Results for crystals of space group Pmm2: mean nearest-neighbour distance, density and minimum optical phonon frequency

Calculated mean nearest-neighbour distance, density and minimum optical phonon frequency are given for 14 crystals of space group Pmm2. The calculations used PET-MAD-S 1.6 and were run in UPET. The column of mean atomic mass is included for reference and is determined by composition alone.

<table>
<tr><th>crystal</th><th>mean atomic mass (u)</th><th>mean nearest-neighbour distance (Å)</th><th>density (g/cm³)</th><th>min. optical phonon at Γ (cm⁻¹)</th></tr>
<tr><td>HfTaNb2Si4</td><td>82.2</td><td>2.61</td><td>8.35</td><td>−59</td></tr>
<tr><td>Zr3Hf2Ti3Si8</td><td>62.4</td><td>2.64</td><td>6.15</td><td>−96</td></tr>
<tr><td>GaBiAsP</td><td>96.1</td><td>2.53</td><td>5.78</td><td>55</td></tr>
<tr><td>YGaH2Se2</td><td>53.1</td><td>2.25</td><td>5.67</td><td>−740</td></tr>
<tr><td>Ti2Ta2CN3</td><td>64.0</td><td>2.13</td><td>10.36</td><td>90</td></tr>
<tr><td>Ba2TiSnSe6</td><td>91.5</td><td>2.65</td><td>5.11</td><td>−55</td></tr>
<tr><td>LuTiNbAl</td><td>85.7</td><td>2.91</td><td>7.32</td><td>77</td></tr>
<tr><td>KLaAl2Ge2</td><td>62.9</td><td>2.77</td><td>4.16</td><td>61</td></tr>
<tr><td>AlAsPN</td><td>36.7</td><td>2.09</td><td>3.95</td><td>−380</td></tr>
<tr><td>ScGaTe2H2</td><td>62.0</td><td>2.23</td><td>5.54</td><td>−69</td></tr>
<tr><td>ZrTiSi2</td><td>48.8</td><td>2.64</td><td>4.88</td><td>−87</td></tr>
<tr><td>ZrTi3V2N6</td><td>35.1</td><td>2.09</td><td>6.00</td><td>−128</td></tr>
<tr><td>Si3Ge2PbC2</td><td>57.6</td><td>2.09</td><td>5.25</td><td>46</td></tr>
<tr><td>ZrHf2NbSi4</td><td>81.7</td><td>2.65</td><td>7.80</td><td>−49</td></tr>
</table>

- In this table the minimum optical phonon frequency is highest for Ti2Ta2CN3 and lowest for YGaH2Se2, with values of 90 cm⁻¹ and −740 cm⁻¹.
- Crystals with a higher minimum optical phonon frequency tend to have a higher mean atomic mass as well, though not in every case.
- Ti2Ta2CN3 and Ba2TiSnSe6 do not follow this tendency. Ti2Ta2CN3 has the higher minimum optical phonon frequency (90 cm⁻¹ against −55 cm⁻¹), but its mean atomic mass (64.0 u) is lower than that of Ba2TiSnSe6 (91.5 u).

In the table below, imaginary phonon frequencies are listed as negative numbers. Any such mode indicates that the structure as given is not stable.